Calculated values of minimum direct gap and electron affinity for a set of films with (11-20) faces

The table below lists the minimum direct gap and electron affinity of 7 films with (11-20) faces, all calculated with PBEsol in GPAW 26.7.0.

```
crystal          crystal structure    film  minimum direct gap (eV)  electron affinity (eV)
RbLaS2(11-20)                 R-3m   8.5 Å                      2.5                   1.833
Na4HgP2(11-20)                R-3m  12.4 Å                      0.6                   2.911
Zn2TeS(11-20)                 P3m1   8.1 Å                      2.0                   3.513
In3As2P(11-20)                P3m1   4.3 Å                      1.7                   3.639
AlP(11-20)                wurtzite   3.9 Å                      2.3                   3.858
AlGa2As3(11-20)               P3m1  10.0 Å                      1.1                   4.408
AlH3(11-20)                   R-3c  11.0 Å                      2.3                   4.535
```

We see no clear connection between minimum direct gap and electron affinity across these crystals. If you split the table, the 3 crystals that contain aluminium come to a mean electron affinity of 4.267 eV, compared with 2.974 eV for the rest. The largest electron affinity in this set belongs to AlH3(11-20) (4.535 eV). The smallest belongs to RbLaS2(11-20) (1.833 eV).